Each row holds one of 10 crystals of space group I4mm. The columns give volume per atom and density of states near the Fermi level. The values come from calculations with PBE in VASP.

| crystal | volume per atom (Å³) | DOS within 0.2 eV of the Fermi level (states/eV per atom) |
|---|---|---|
| TaNbWC3 | 10.99 | 0.40 |
| CoNiCu | 11.25 | 0.93 |
| TaSiGe | 15.61 | 0.28 |
| Ti2Cu3IrW2 | 14.60 | 0.75 |
| VW2Si5Ge | 13.71 | 0.28 |
| LaNi2SiBi | 19.58 | 0.60 |
| CoPt3Si4 | 13.95 | 0.19 |
| Nb3RuCN2 | 11.86 | 0.60 |
| Al2NiAgRu | 14.30 | 0.50 |
| GaIn2SbP2 | 22.87 | 0.54 |

The density of states near the Fermi level does not follow the volume per atom in any clear way here. The volume per atom is largest for GaIn2SbP2 (22.87 Å³). It is smallest for TaNbWC3 (10.99 Å³).